### Crystals of the CsCl type compared by Young's modulus, density and volume per atom

Collected here are 6 crystals of the CsCl type together with their Young's modulus, density and volume per atom, as calculated in GPAW 26.7.0 with r2SCAN+D3(BJ).

| crystal | Young's modulus (GPa) | density (g/cm³) | volume per atom (Å³) |
|---|---|---|---|
| CsCl | 31.1 | 4.1 | 34.4 |
| LiIn | 59.6 | 5.4 | 18.6 |
| TlAg | 5.7 | 11.7 | 22.1 |
| LiMg | 47.0 | 1.3 | 19.6 |
| LiHg | 51.4 | 9.8 | 17.6 |
| CsI | 20.9 | 4.5 | 47.7 |

Crystals with a higher Young's modulus tend to have a smaller volume per atom. One exception is CsCl, which has a higher Young's modulus than TlAg (31.1 GPa against 5.7 GPa) but a larger volume per atom (34.4 Å³ against 22.1 Å³). Averaged over the 3 crystals that contain lithium, the Young's modulus comes to 52.7 GPa. For the remaining crystals the mean is 19.2 GPa. Of the crystals in the table, LiIn has the highest Young's modulus, at 59.6 GPa, while TlAg has the lowest, at 5.7 GPa.